The following data cover 10 crystals of space group P3m1 that contain sulfur. For each, the table gives the elastic constant C12, Young's modulus, maximum zone-centre phonon frequency without LO shift and elastic constant C13, calculated with LDA in VASP 6.6.1.

| crystal | C12 (GPa) | Young's modulus (GPa) | max. phonon at Γ, no LO shift (cm⁻¹) | C13 (GPa) |
|---|---|---|---|---|
| Al2CS | 72 | 154.54 | 742 | 34.23 |
| LiBS2 | 70 | 60.19 | 935 | 24.09 |
| Ga2CS | 69 | 151.96 | 641 | 33.91 |
| Hg6TeSe3S2 | 50 | 39.67 | 262 | 42.25 |
| Cd6TeSe3S2 | 50 | 42.62 | 290 | 42.86 |
| BeCdSeS | 48 | 75.76 | 582 | 46.94 |
| Zn3TeS2 | 47 | 83.07 | 339 | 42.22 |
| Mg3TeS2 | 40 | 42.81 | 379 | 34.63 |
| SnSeS | 36 | 55.06 | 312 | 19.44 |
| HfSeS | 27 | 68.81 | 305 | 8.38 |

Among these crystals the maximum zone-centre phonon frequency without LO shift is highest for LiBS2 and lowest for Hg6TeSe3S2, with values of 935 cm⁻¹ and 262 cm⁻¹. As a rule, crystals with a higher Young's modulus also have a higher maximum zone-centre phonon frequency without LO shift, though the tendency is not strict. Zn3TeS2 and LiBS2 show an exception. The Young's modulus is higher for Zn3TeS2 (83.07 GPa, against 60.19 GPa for LiBS2), yet the maximum zone-centre phonon frequency without LO shift of Zn3TeS2 is lower: 339 cm⁻¹ against 935 cm⁻¹. The same departure from the tendency also appears for HfSeS and Mg3TeS2: the Young's modulus of HfSeS is higher (68.81 GPa versus 42.81 GPa), but its maximum zone-centre phonon frequency without LO shift is lower, at 305 cm⁻¹ compared with 379 cm⁻¹. A mean maximum zone-centre phonon frequency without LO shift of 318 cm⁻¹ is found for the 4 crystals that contain tellurium, against 586 cm⁻¹ for all other crystals in the table.